### Survey of mean nearest-neighbour distance and surface energy in films with (11-20) faces

This table collects the mean nearest-neighbour distance and surface energy of 8 films with (11-20) faces. The values come from Stillinger-Weber calculations carried out in LAMMPS.

| crystal | crystal structure | film | mean nearest-neighbour distance (Å) | surface energy (J/m²) |
|---|---|---|---|---|
| Zn5SeS4(11-20) | R3m | 7.8 Å | 2.35 | 1.1 |
| CdZnS2(11-20) | P3m1 | 7.9 Å | 2.38 | 1.0 |
| ZnSe(11-20) | wurtzite | 8.1 Å | 2.45 | 0.9 |
| CdSe(11-20) | wurtzite | 10.8 Å | 2.62 | 0.8 |
| Zn5Te3Se2(11-20) | R3m | 8.5 Å | 2.54 | 0.8 |
| ZnCdTeSe(11-20) | R3m | 19.7 Å | 2.55 | 0.7 |
| Cd3HgTe3Se(11-20) | R3m | 11.3 Å | 2.73 | 0.6 |
| HgSe(11-20) | wurtzite | 10.9 Å | 2.63 | 0.5 |

Where the surface energy is higher, the mean nearest-neighbour distance is mostly smaller. The trend does not hold for CdSe(11-20) against ZnCdTeSe(11-20). Although CdSe(11-20) has a higher surface energy, 0.8 J/m² compared with 0.7 J/m², its mean nearest-neighbour distance of 2.62 Å is larger than the 2.55 Å of ZnCdTeSe(11-20). The surface energy ranges from 0.5 J/m² for HgSe(11-20) to 1.1 J/m² for Zn5SeS4(11-20).